## On the minimum direct gap, formation energy and mean nearest-neighbour distance of crystals that contain chlorine

In the table that follows, 11 crystals that contain chlorine are listed together with their minimum direct gap, formation energy and mean nearest-neighbour distance, as calculated with PBEsol+D3 in GPAW 26.7.0.

| crystal | minimum direct gap (eV) | formation energy (eV/atom) | mean nearest-neighbour distance (Å) |
|---|---|---|---|
| CsSrCl3 (cubic perovskite) | 5.2 | −2.4803 | 3.017 |
| Cs2CdPbCl6 (Fm-3m) | 3.2 | −1.6744 | 2.846 |
| CsCdCl3 (cubic perovskite) | 2.3 | −1.6688 | 2.804 |
| CsZnCl3 (cubic perovskite) | 1.7 | −1.6410 | 2.674 |
| CuSbCl4 (P2/m) | 1.0 | −0.7367 | 2.484 |
| AlCl3 (C2/m) | 5.0 | −1.6906 | 2.318 |
| RbClF2 (R-3m) | 3.6 | −1.8270 | 2.108 |
| KClF2 (R-3m) | 3.5 | −1.8009 | 2.080 |
| NaClF2 (R-3m) | 3.4 | −1.6186 | 1.963 |
| LiSe2ClO2 (Imm2) | 1.0 | 0.1780 | 1.836 |
| LiS2ClO2 (Imm2) | 2.2 | 0.0937 | 1.755 |

The minimum direct gap and the formation energy are broadly related in the opposite sense, a larger minimum direct gap usually going with a lower formation energy. Comparison of NaClF2 with CsCdCl3 shows a departure from this pattern. The minimum direct gap of NaClF2 is larger (3.4 eV compared with 2.3 eV), whereas its formation energy is higher (−1.6186 eV/atom compared with −1.6688 eV/atom). In the series NaClF2 3.4 eV, KClF2 3.5 eV, RbClF2 3.6 eV, in which a single element is replaced by the next one down its group, the minimum direct gap rises at each step.